Results for crystals that contain titanium: volume per atom, band gap and bulk modulus

Using VASP, the volume per atom, band gap and bulk modulus of 8 crystals that contain titanium were calculated with HSE06. The results are tabulated below. Values of mean atomic mass are taken from the formula and were not calculated.

| crystal | volume per atom (Å³) | band gap (eV) | mean atomic mass (u) | bulk modulus (GPa) |
|---|---|---|---|---|
| TiIrSb (half-Heusler) | 18.968 | 1.7 | 121 | 173 |
| Ba2TiPbO6 (Fm-3m) | 13.964 | 3.1 | 63 | 155 |
| Ba2HfTiO6 (P4mm) | 13.620 | 4.1 | 60 | 156 |
| Ba2TiSnO6 (P4mm) | 13.463 | 4.2 | 54 | 146 |
| Ba2ZrTiO6 (Fm-3m) | 13.593 | 3.9 | 51 | 176 |
| Sr2TiSnO6 (Fm-3m) | 12.596 | 4.9 | 44 | 179 |
| SrTiO3 (cubic perovskite) | 11.845 | 3.3 | 37 | 193 |
| TiO2 (Fd-3m) | 23.982 | 5.0 | 27 | 103 |

In general, the bulk modulus is lower where the volume per atom is larger. Not all crystals follow this pattern. For TiIrSb, the volume per atom is 18.968 Å³ and thus larger than the 13.463 Å³ of Ba2TiSnO6, while the bulk modulus of TiIrSb (173 GPa) is higher than that of Ba2TiSnO6 (146 GPa). The bulk modulus is highest for SrTiO3 and lowest for TiO2, with values of 193 GPa and 103 GPa respectively.